### Calculated mean nearest-neighbour distance and density of crystals of space group P2_1/c that contain oxygen

Here we look at 6 crystals of space group P2_1/c that contain oxygen. Their mean nearest-neighbour distance and density were calculated with MACE-MPA-0, using MACE, and are collected in the table. No calculation is needed for the mean atomic mass, which is determined by the formula alone.

```
crystal    mean nearest-neighbour distance (Å)  mean atomic mass (u)  density (g/cm³)
CaLa2ZrO6                                2.194                  50.5            5.630
CaLa2TiO6                                2.102                  46.2            5.550
CaLa2HfO6                                2.173                  59.2            6.701
LaTaO4                                   2.042                  64.0            7.612
LiLa2RuO6                                2.077                  48.2            6.348
IrRuO4                                   2.019                  59.5            9.783
```

The mean nearest-neighbour distance ranges from 2.019 Å for IrRuO4 up to 2.194 Å for CaLa2ZrO6. On the whole, the density decreases as the mean nearest-neighbour distance increases. Not every pair follows this. Although CaLa2ZrO6 has a larger mean nearest-neighbour distance than CaLa2TiO6 (2.194 Å against 2.102 Å), its density is higher (5.630 g/cm³ against 5.550 g/cm³).